## Calculated Fermi velocity, degree of spin polarisation near the Fermi level and maximum atomic spin moment for crystals that contain iridium

For 13 crystals that contain iridium, Fermi velocity, degree of spin polarisation near the Fermi level and maximum atomic spin moment were calculated with PBEsol using FLEUR and are tabulated below. Geometries come from a prior relaxation with PBE. The mean atomic mass column comes from the formula alone.

```
crystal    structure  mean Fermi velocity (×10⁵ m/s)  degree of spin polarisation (%)  max. spin moment of an atom (μB)  mean atomic mass (u)
Mn2FeIr      Heusler                           2.966                            80.77                              2.69                  89.5
Co2NiIr         R-3m                           2.719                            43.92                              1.81                  92.2
FeIr3     Cu3Au type                           3.087                            29.75                              2.74                 158.1
Co2NiIr         Pmmm                           2.371                            25.75                              1.57                  92.2
TiAlCoIr        P4mm                           2.483                            25.02                              0.83                  81.5
CoIrRu          Imm2                           3.790                            18.66                              0.93                 117.4
Co2RhIr         R-3m                           3.400                            17.43                              1.71                 103.2
Co3Ir           Pmm2                           2.707                            15.18                              1.81                  92.3
Co3Ir          P-6m2                           2.738                            15.04                              1.76                  92.3
CoIr            R-3m                           3.970                            14.12                              1.56                 125.6
Co2IrRu         C2/m                           3.307                             7.96                              1.25                 102.8
Fe2PdIr       P4/mmm                           3.043                             4.55                              2.73                 102.6
CoIr            C2/m                           3.036                             2.00                              1.50                 125.6
```

At 3.970 ×10⁵ m/s, the Fermi velocity of CoIr (R-3m) is the highest Fermi velocity in the table. At 2.371 ×10⁵ m/s, that of Co2NiIr (Pmmm) is the lowest Fermi velocity. Mean atomic mass and Fermi velocity tend to rise together. The trend does not hold for FeIr3 and CoIrRu. FeIr3 has the higher mean atomic mass, 158.1 u against 117.4 u, but its Fermi velocity is lower, 3.087 ×10⁵ m/s against 3.790 ×10⁵ m/s.